## Calculated maximum zone-centre phonon frequency without LO shift and bulk modulus for crystals that contain silicon

Using MACE 0.3.16 with MACE-MPA-0, we computed the maximum zone-centre phonon frequency without LO shift and bulk modulus of 14 crystals that contain silicon. The table gives the values. Unlike the other columns, the mean atomic mass followed directly from the formula.

```
crystal     structure  max. phonon at Γ, no LO shift (cm⁻¹)  mean atomic mass (u)  bulk modulus (GPa)
Pt5RuSiGe2         Pm                                   353                   139              172.88
FeSiPb           Ima2                                   196                    97               88.69
SiGe7           P-43m                                   341                    67               75.20
HfTiTaSi6          P2                                   379                    64              193.75
CoMoSi           Pnma                                   393                    61              269.19
SrZn2Si2         Imm2                                   290                    55               57.16
K2Si2Pb2O7        P-3                                   949                    51               41.23
Si4GeSn          P3m1                                   397                    51               74.97
Co3PdSi4           R3                                   388                    49              223.42
Ni3PdSi4           Pm                                   374                    49              158.70
FeNiSi2        Pmn2_1                                   357                    43              171.89
Cr3FeSi4           R3                                   429                    41              167.58
Si3Sn2C5           Cm                                   748                    38              178.17
SnSiO4           Pnc2                                   789                    35              135.84
```

The highest maximum zone-centre phonon frequency without LO shift in the table was found for K2Si2Pb2O7, at 949 cm⁻¹. The lowest maximum zone-centre phonon frequency without LO shift was that of FeSiPb, at 196 cm⁻¹. On the whole, the maximum zone-centre phonon frequency without LO shift tended to be lower where the mean atomic mass was higher. Comparing CoMoSi with FeNiSi2 gave an exception. CoMoSi had a higher mean atomic mass, 61 u against 43 u, and still a maximum zone-centre phonon frequency without LO shift that was higher, 393 cm⁻¹ against 357 cm⁻¹. Another case that did not fit was K2Si2Pb2O7 compared with Cr3FeSi4. With 51 u, K2Si2Pb2O7 had the higher mean atomic mass of the two (Cr3FeSi4: 41 u). Its maximum zone-centre phonon frequency without LO shift, however, was higher, with 949 cm⁻¹ for K2Si2Pb2O7 and 429 cm⁻¹ for Cr3FeSi4.